For 7 films with (010) faces I ran WC calculations in GPAW. The table gives the resulting ionisation energy, minimum direct gap and electron affinity. The geometries come from an earlier PBE relaxation.

| crystal | crystal structure | film | ionisation energy (eV) | minimum direct gap (eV) | electron affinity (eV) |
|---|---|---|---|---|---|
| MgZn2CdTe4(010) | Cm | 6.7 Å | 5.390 | 1.80 | 3.6 |
| Al3AsP2(010) | Imm2 | 11.8 Å | 5.485 | 1.56 | 4.5 |
| TeO2(010) | P2_12_12_1 | 10.2 Å | 5.831 | 2.94 | 3.0 |
| TaNO(010) | P2_1/c | 7.6 Å | 3.303 | 0.76 | 2.5 |
| Ga5AsP4(010) | Cm | 5.9 Å | 5.368 | 0.86 | 4.9 |
| Pb2O3(010) | P2_1/c | 11.5 Å | 5.107 | 0.94 | 4.2 |
| Ta2O5(010) | Cmmm | 6.6 Å | 5.676 | 2.86 | 3.8 |

Crystals with a larger minimum direct gap mostly have a higher ionisation energy too. MgZn2CdTe4(010) and Al3AsP2(010) go against this. MgZn2CdTe4(010) has the larger minimum direct gap (1.80 eV against 1.56 eV), yet its ionisation energy is lower: 5.390 eV against 5.485 eV. TeO2(010) has the highest ionisation energy in the table, 5.831 eV. TaNO(010) has the lowest, 3.303 eV.